Each row of the table is one of 9 crystals of space group P4mm that contain platinum. The columns give the Young's modulus, lattice parameter a and elastic constant C33. These are results of r2SCAN calculations in the unnamed code.

```
crystal	Young's modulus (GPa)	a (Å)	C33 (GPa)
Cu2PtRh	206	2.71	227.3
Al3NiPtRh	188	2.94	230.6
Al3CoNiPt	216	2.84	235.7
Al3NiPtIr	212	2.94	237.7
TiAlPt2	143	3.42	307.5
CuPtIrRu	360	2.72	350.9
PtRhMo2	256	2.73	405.2
PtRhRu2	432	2.69	481.3
PtRhIr2	433	2.72	488.0
```

The largest lattice parameter a in the table belongs to TiAlPt2, at 3.42 Å. The smallest belongs to PtRhRu2, at 2.69 Å. Crystals with a higher Young's modulus mostly have a smaller lattice parameter a. Compare PtRhMo2 with Cu2PtRh. PtRhMo2 has a Young's modulus of 256 GPa, Cu2PtRh one of 206 GPa. Still, PtRhMo2 has a larger lattice parameter a, with 2.73 Å against 2.71 Å.